The following table covers 6 films that contain aluminium. It shows their calculated work function and density of states near the Fermi level, obtained with rev-vdW-DF2 in VASP 6.6.1. The crystal structures were relaxed beforehand with r2SCAN, a different method from the one used for these values.

| crystal | crystal structure | film | work function (eV) | DOS within 0.2 eV of the Fermi level (states/eV per atom) |
|---|---|---|---|---|
| NbAlRu2(110) | Heusler | 8.7 Å | 4.71 | 0.59 |
| YAl3Ni(010) | Pnma | 8.0 Å | 4.22 | 0.59 |
| NbAl3(100) | I4/mmm | 7.6 Å | 4.53 | 0.62 |
| Al4CoNiRu2(100) | I4/mmm | 10.4 Å | 5.01 | 0.64 |
| Al3Fe4(101) | I4/mmm | 8.7 Å | 4.27 | 0.77 |
| Sr2AlO4(001) | I4/mmm | 18.7 Å | 4.36 | 1.08 |

We find no clear trend connecting work function and density of states near the Fermi level for these crystals.